So what's in the table: 8 crystals that contain carbon, with volume per atom, shear modulus, Poisson's ratio and longitudinal speed of sound for each, worked out using PET-OMat-S in UPET.

\begin{tabular}{lrrrrr}
\hline
crystal & structure & volume per atom (Å³) & shear modulus (GPa) & Poisson's ratio & longitudinal speed of sound (km/s) \\
\hline
GePb3C2 & P3m1 & 23.5 & 18.73 & 0.3424 & 3.038 \\
Si5Sn2C & P-42m & 20.5 & 31.79 & 0.3255 & 5.585 \\
CrMoSe2C2 & P2/m & 14.8 & 69.40 & 0.2774 & 6.036 \\
GaMo2C & R3m & 13.4 & 92.74 & 0.2833 & 6.009 \\
ZrTi2CN2 & I4mm & 10.8 & 158.95 & 0.2335 & 8.862 \\
TaV4WC6 & P-6 & 9.8 & 166.68 & 0.2746 & 7.716 \\
NbVC2 & Imma & 10.3 & 174.88 & 0.2444 & 8.746 \\
TiTaWC3 & I4mm & 10.7 & 176.10 & 0.2657 & 6.885 \\
\hline
\end{tabular}

Of all the crystals listed, GePb3C2 comes out with the highest Poisson's ratio, 0.3424, while ZrTi2CN2 has the lowest, 0.2335. Longitudinal speed of sound and Poisson's ratio mostly pull in opposite directions in this table. It doesn't hold for TaV4WC6 compared with TiTaWC3. Its longitudinal speed of sound is higher (7.716 km/s against 6.885 km/s), yet its Poisson's ratio, at 0.2746, is higher than that of TiTaWC3, at 0.2657.

These calculations don't show which of the crystals can be made. A few of them are known only on paper.